# Calculated distance to the site's neighbours and change in volume per atom of point defects in crystals that contain nitrogen

Below are 13 point defects in crystals that contain nitrogen with their distance to the site's neighbours and change in volume per atom. We computed them with MACE-MPA-0, using MACE 0.3.16.

```
crystal    crystal structure                      defect  mean distance to neighbours (Å)  change in volume (%)
Al4AsN3                P-43m   P-doped, cell of 32 atoms                             2.47                 4.884
ScN              zinc blende   S-doped, cell of 32 atoms                             2.45                 2.435
Ga2AsN                    Cm                      25% Si                             2.40                -1.507
Al2GaP2N                P3m1  Ge-doped, cell of 24 atoms                             2.38                 1.398
Mg3N2               P6_3/mmc   O-doped, cell of 70 atoms                             2.32                 0.314
ZrN                rock salt                    6.25% Nb                             2.32                -0.550
Sc3InN4                Pm-3m                     12.5% C                             2.29                 1.319
Zr3CN2                 P-3m1  Sc-doped, cell of 24 atoms                             2.28                -0.548
Ti7C3N4                  R3m                    14.3% Zr                             2.28                 4.317
NbN                  WC type  Re-doped, cell of 36 atoms                             2.22                -0.518
AlGa4InN6               P3m1   P-doped, cell of 48 atoms                             2.22                 2.712
GaAlN2                Pmn2_1   C-doped, cell of 32 atoms                             1.94                 0.680
AlBN2                   P3m1  Si-doped, cell of 36 atoms                             1.73                 2.254
```

Knowing the distance to the site's neighbours of a crystal here does not tell much about its change in volume per atom. With 2.40 Å and 2.38 Å, Ga2AsN with 25% Si and Ge-doped Al2GaP2N are nearly equal in distance to the site's neighbours. Their change in volume per atom is not: -1.507 % versus 1.398 %. Of all crystals here, P-doped Al4AsN3 has the largest distance to the site's neighbours (2.47 Å) and Si-doped AlBN2 the smallest distance to the site's neighbours (1.73 Å).